**Longitudinal speed of sound, shear modulus and elastic constant C11 across crystals of space group P4/mmm**

Below you'll find longitudinal speed of sound, shear modulus and elastic constant C11 for 8 crystals of space group P4/mmm. These are calculated values (CHGNet 0.3.0, run in the chgnet package). The values for mean atomic mass follow from the formula alone and weren't calculated. Whether each of these crystals can actually be made isn't something these calculations reveal, and some of them exist only on paper.

```
crystal     mean atomic mass (u)  longitudinal speed of sound (km/s)  shear modulus (GPa)  C11 (GPa)
Re2MoO9                     51.0                                7.26                95.51      510.4
TiAg2MoO6                   45.6                                6.30                61.83      299.2
La3Al2FeO9                  44.7                                6.75                87.19      288.4
Ca2VGeO6                    30.0                                7.72                68.66      258.7
CsGaTc2O6                   49.3                                6.29                64.82      246.6
SrCoCO2                     38.1                                6.29                54.95      220.1
TaAu                       189.0                                3.46                22.38      212.8
LaPrV2O6                    47.8                                5.73                37.19      202.4
```

Of all the crystals listed, Ca2VGeO6 has the highest longitudinal speed of sound and TaAu the lowest longitudinal speed of sound: 7.72 km/s and 3.46 km/s, respectively. As a rule, a higher shear modulus goes along with a higher longitudinal speed of sound in this table, though it doesn't hold for every pair. One exception is Re2MoO9 compared with Ca2VGeO6: the shear modulus of Re2MoO9 is higher (95.51 GPa against 68.66 GPa), but its longitudinal speed of sound is lower, at 7.26 km/s against 7.72 km/s.